Calculated Debye temperature, longitudinal speed of sound and maximum zone-centre phonon frequency without LO shift for crystals that contain sulfur

Below are the Debye temperature, longitudinal speed of sound and maximum zone-centre phonon frequency without LO shift of 14 crystals that contain sulfur. All values were calculated with Stillinger-Weber using LAMMPS 22 Jul 2025.

| crystal | elastic Debye temperature (K) | longitudinal speed of sound (km/s) | max. phonon at Γ, no LO shift (cm⁻¹) |
|---|---|---|---|
| Hg4TeSeS2 (Cm) | 170.2 | 3.2 | 334.02 |
| CdHg2S3 (Imm2) | 237.3 | 3.9 | 362.43 |
| CdZnS2 (R3m) | 344.6 | 5.4 | 448.47 |
| Zn5Te2Se2S (R3m) | 299.1 | 5.1 | 416.61 |
| Hg2SeS (Cm) | 182.7 | 3.3 | 337.74 |
| ZnCd5SeS5 (P31m) | 323.3 | 4.9 | 417.77 |
| Cd5TeS4 (R3m) | 288.3 | 4.5 | 372.02 |
| Hg4TeS3 (P-4m2) | 174.3 | 3.3 | 343.74 |
| Zn5HgSe2S4 (Cm) | 293.4 | 4.9 | 449.31 |
| Cd6TeSe3S2 (P2) | 204.3 | 3.8 | 316.84 |
| Hg4TeSe2S (P3m1) | 159.3 | 3.0 | 330.12 |
| Hg6SeS5 (P3m1) | 195.6 | 3.5 | 346.63 |
| Zn5HgTeS5 (P3m1) | 195.1 | 4.5 | 463.04 |
| Zn2Cd3Te3S2 (R3m) | 230.1 | 4.0 | 432.26 |

As a rough rule here, the higher the maximum zone-centre phonon frequency without LO shift, the higher the longitudinal speed of sound. Compare Zn5HgTeS5 with Zn5Te2Se2S. The maximum zone-centre phonon frequency without LO shift is higher for Zn5HgTeS5 (463.04 cm⁻¹ against 416.61 cm⁻¹), but the longitudinal speed of sound of Zn5HgTeS5 is lower (4.5 km/s against 5.1 km/s). If we take only the 6 crystals that contain zinc, their mean maximum zone-centre phonon frequency without LO shift is 437.91 cm⁻¹, while the rest of the table averages 342.94 cm⁻¹. Of the crystals in the table, Zn5HgTeS5 has the highest maximum zone-centre phonon frequency without LO shift, at 463.04 cm⁻¹, and Cd6TeSe3S2 the lowest, at 316.84 cm⁻¹.